# Comparing crystals of two elements by bulk modulus and elastic constant C44

The table below lists the bulk modulus and elastic constant C44 of 15 crystals of two elements, all calculated with PBEsol in the unnamed plane-wave code.

| crystal | bulk modulus (GPa) | C44 (GPa) |
|---|---|---|
| Th3Al2 (P4/mbm) | 70.4 | 52.86 |
| Si4Ge (R-3m) | 88.8 | 54.08 |
| LuS (rock salt) | 113.2 | 22.51 |
| Ge3Pb (P-4m2) | 51.1 | 33.58 |
| Si11C (P3m1) | 98.8 | 56.50 |
| Sn3N4 (I-43d) | 76.7 | 72.85 |
| CuPd (CsCl type) | 185.0 | 106.36 |
| Cu7Rh (Fm-3m) | 182.0 | 92.31 |
| BaI2 (P-62m) | 25.7 | 13.90 |
| Pt4W (I4/m) | 308.3 | 163.05 |
| NbCo2 (cubic Laves) | 260.6 | 149.47 |
| RhSi (P2_13) | 247.0 | 102.46 |
| LuIn3 (Cu3Au type) | 62.9 | 30.18 |
| Th2Ag (I4/mcm) | 82.4 | 35.56 |
| Si2C (Fd-3m) | 121.5 | 56.94 |

One trend stands out: when the elastic constant C44 is higher, the bulk modulus is in most cases higher too. Not every pair follows it. Compare Th3Al2 and LuS: the elastic constant C44 of Th3Al2 is 52.86 GPa, that of LuS is 22.51 GPa, but for the bulk modulus we find 70.4 GPa for Th3Al2 and 113.2 GPa for LuS, so the bulk modulus of Th3Al2 is lower. The highest bulk modulus belongs to Pt4W, at 308.3 GPa. At the other end sits BaI2, whose bulk modulus of 25.7 GPa is the lowest in the table.